Values for linear thermal expansion coefficient at 300 K, elastic constant C33 and maximum zone-centre phonon frequency without LO shift of 11 crystals that contain sulfur come from PET-OMAD-S calculations run in UPET.

```
crystal,structure,linear thermal expansion at 300 K (×10⁻⁶/K),C33 (GPa),"max. phonon at Γ, no LO shift (cm⁻¹)"
TiSnS4,I-4,25.39,31.2,418.18
NaTiS2,R-3m,15.59,103.1,384.83
ZnAg2SnS4,I-42m,4.96,88.9,329.41
Ni3S2,R32,10.10,218.7,361.57
HfS,WC type,7.05,322.6,322.77
NaLiS,P4/nmm,29.41,68.3,444.65
Zn2CdTeS2,P3m1,5.30,105.9,316.15
Cd2SeS,P3m1,4.57,87.5,261.11
AgGaS2,I-42d,6.23,80.5,348.86
NiS,R3m,10.28,216.9,385.14
ZnBeS2,R3m,6.42,174.4,577.52
```

NaLiS has the largest linear thermal expansion coefficient at 300 K (29.41 ×10⁻⁶/K), Cd2SeS the smallest (4.57 ×10⁻⁶/K). The maximum zone-centre phonon frequency without LO shift and the linear thermal expansion coefficient at 300 K tend to move together: higher maximum zone-centre phonon frequency without LO shift, larger linear thermal expansion coefficient at 300 K. Compare ZnBeS2 and NaTiS2: the maximum zone-centre phonon frequency without LO shift of ZnBeS2 is higher (577.52 cm⁻¹ against 384.83 cm⁻¹), while its linear thermal expansion coefficient at 300 K is smaller (6.42 ×10⁻⁶/K against 15.59 ×10⁻⁶/K). For the 3 entries that contain zinc, the linear thermal expansion coefficient at 300 K averages 5.56 ×10⁻⁶/K. The remaining ones average 13.58 ×10⁻⁶/K.